Calculated electron affinity, ionisation energy and minimum direct gap for films with (11-20) faces

The table lists electron affinity, ionisation energy and minimum direct gap for 14 films with (11-20) faces. All values were calculated with PBEsol+D3 in GPAW 26.7.0. All crystal structures come from an earlier relaxation with PBEsol.

```json
[
  {"crystal": "Ga3AsP2(11-20)", "crystal structure": "P3m1", "film": "5.8 Å", "electron affinity (eV)": 5.02, "ionisation energy (eV)": 5.29, "minimum direct gap (eV)": 0.5},
  {"crystal": "Ga2InP3(11-20)", "crystal structure": "P3m1", "film": "5.9 Å", "electron affinity (eV)": 4.93, "ionisation energy (eV)": 5.37, "minimum direct gap (eV)": 0.7},
  {"crystal": "Ga3SbAsP(11-20)", "crystal structure": "P3m1", "film": "6.1 Å", "electron affinity (eV)": 4.77, "ionisation energy (eV)": 4.96, "minimum direct gap (eV)": 0.3},
  {"crystal": "AlGaAsN(11-20)", "crystal structure": "P3m1", "film": "5.3 Å", "electron affinity (eV)": 4.61, "ionisation energy (eV)": 5.10, "minimum direct gap (eV)": 0.8},
  {"crystal": "Al2InAsP2(11-20)", "crystal structure": "P3m1", "film": "10.0 Å", "electron affinity (eV)": 4.52, "ionisation energy (eV)": 5.44, "minimum direct gap (eV)": 1.1},
  {"crystal": "AlGaPN(11-20)", "crystal structure": "P3m1", "film": "7.0 Å", "electron affinity (eV)": 4.27, "ionisation energy (eV)": 5.36, "minimum direct gap (eV)": 1.1},
  {"crystal": "In2SbAs(11-20)", "crystal structure": "R3m", "film": "8.9 Å", "electron affinity (eV)": 3.85, "ionisation energy (eV)": 4.65, "minimum direct gap (eV)": 0.8},
  {"crystal": "Al2PN(11-20)", "crystal structure": "P3m1", "film": "6.9 Å", "electron affinity (eV)": 3.82, "ionisation energy (eV)": 5.31, "minimum direct gap (eV)": 1.5},
  {"crystal": "In2BAs3(11-20)", "crystal structure": "P3m1", "film": "4.0 Å", "electron affinity (eV)": 3.72, "ionisation energy (eV)": 5.15, "minimum direct gap (eV)": 1.4},
  {"crystal": "AlGaInAs3(11-20)", "crystal structure": "P3m1", "film": "4.1 Å", "electron affinity (eV)": 3.71, "ionisation energy (eV)": 5.37, "minimum direct gap (eV)": 1.7},
  {"crystal": "Cd2PI(11-20)", "crystal structure": "P3m1", "film": "4.3 Å", "electron affinity (eV)": 3.44, "ionisation energy (eV)": 5.69, "minimum direct gap (eV)": 2.6},
  {"crystal": "Zn2Cd2TeS3(11-20)", "crystal structure": "P3m1", "film": "4.0 Å", "electron affinity (eV)": 3.20, "ionisation energy (eV)": 6.03, "minimum direct gap (eV)": 2.8},
  {"crystal": "MgZnNF(11-20)", "crystal structure": "P-6m2", "film": "7.0 Å", "electron affinity (eV)": 3.16, "ionisation energy (eV)": 4.59, "minimum direct gap (eV)": 1.6},
  {"crystal": "BeO(11-20)", "crystal structure": "wurtzite", "film": "4.0 Å", "electron affinity (eV)": 0.70, "ionisation energy (eV)": 6.65, "minimum direct gap (eV)": 6.0}
]
```

The trend is negative. A larger electron affinity usually comes with a smaller minimum direct gap. The trend fails for Al2InAsP2(11-20) and In2SbAs(11-20). By electron affinity, Al2InAsP2(11-20) is ahead: 4.52 eV against 3.85 eV. By minimum direct gap, the result is larger for Al2InAsP2(11-20): 1.1 eV against 0.8 eV. Split the table by whether the crystals contain arsenic. The 7 that do average 0.9 eV in minimum direct gap. The rest average 2.3 eV. The minimum direct gap spans from 0.3 eV for Ga3SbAsP(11-20) to 6.0 eV for BeO(11-20).